Maximum atomic spin moment and outward shift of the neighbours in a set of phosphorus vacancies in crystals that contain phosphorus

For 11 phosphorus vacancies in crystals that contain phosphorus, the maximum atomic spin moment and outward shift of the neighbours given below were calculated with PBE using VASP 6.6.1.

```
crystal,crystal structure,defect,max. spin moment of an atom (μB),mean outward shift of neighbours (Å)
CaCo2P2,I4/mmm,"P vacancy, cell of 24 atoms",0.457,0.12
Sr3P2O8,R-3m,"P vacancy, cell of 51 atoms",0.387,-0.28
B3SbP2,P3m1,"P vacancy (site 1 of 2), cell of 23 atoms",0.314,0.70
FeP2,Pnnm,"P vacancy, cell of 23 atoms",0.233,0.16
Ga2PN,P3m1,"P vacancy (site 1 of 3), cell of 35 atoms",0.206,-0.26
MgSnP2,I-42d,"P vacancy, cell of 31 atoms",0.115,0.03
GaBP2,R3m,"P vacancy (next to 3 B and 1 Ga), +1% biaxial strain in the (0001) plane, cell of 27 atoms",0.095,0.23
Al4SbAsP2,Cm,"P vacancy (site 2 of 2), cell of 31 atoms",0.074,-0.13
Al4AsP3,P-4m2,"P vacancy (site 2 of 2), +1.5% biaxial strain in the (001) plane, cell of 31 atoms",0.050,-0.16
Al3PN2,Imm2,"P vacancy, cell of 29 atoms",0.040,-0.13
Al4GaP5,I-4,"P vacancy (next to 4 Al), cell of 29 atoms",0.036,-0.22
```

In this table, the outward shift of the neighbours and the maximum atomic spin moment show no clear relation. The maximum atomic spin moment ranges from 0.036 μB for the P vacancy in Al4GaP5 to 0.457 μB for the P vacancy in CaCo2P2. A mean maximum atomic spin moment of 0.050 μB holds for the 4 crystals that contain aluminium, against 0.258 μB for the rest.